Elastic constant C12, elastic constant C13 and minimum optical phonon frequency of crystals that contain calcium

We now look at 12 crystals that contain calcium. Their elastic constant C12, elastic constant C13 and minimum optical phonon frequency, as given below, come from PET-OMAD-S calculations carried out in UPET 0.3.1.

| crystal | C12 (GPa) | C13 (GPa) | min. optical phonon at Γ (cm⁻¹) |
|---|---|---|---|
| K5Ca2Bi3 (I4/mmm) | 11.09 | 9.78 | 31.3 |
| Sr2CaTe3 (P-3m1) | 19.29 | 25.72 | 65.7 |
| CaTl2Sn (P4/mmm) | 38.18 | 30.64 | 50.5 |
| CaSc2Ge2 (P4mm) | 3.18 | 31.29 | 70.5 |
| CaBe2Sb2 (P-3m1) | 32.03 | 34.25 | 40.3 |
| CaInGe (P-62m) | 37.81 | 36.79 | 62.7 |
| CaLi2PbO4 (I-42m) | 49.69 | 40.79 | 185.2 |
| CaZn5 (P6/mmm) | 44.03 | 44.18 | 79.2 |
| CaWO4 (I4_1/amd) | 34.32 | 45.61 | 65.4 |
| CaCu5 (P6/mmm) | 65.43 | 71.58 | 90.3 |
| CaZrPN (R3m) | 78.89 | 76.29 | 140.7 |
| CaPd2P2 (I4/mmm) | 63.06 | 95.17 | 78.2 |

Crystals with a higher elastic constant C12 mostly have a higher minimum optical phonon frequency as well, although this is a tendency rather than a strict rule. Not every pair follows this. Although CaTl2Sn has a higher elastic constant C12 than CaSc2Ge2 (38.18 GPa against 3.18 GPa), its minimum optical phonon frequency is lower (50.5 cm⁻¹ against 70.5 cm⁻¹). We see the same kind of departure when comparing CaInGe with Sr2CaTe3. Here CaInGe has the higher elastic constant C12, 37.81 GPa as opposed to 19.29 GPa, and yet its minimum optical phonon frequency (62.7 cm⁻¹) is lower than that of Sr2CaTe3 (65.7 cm⁻¹).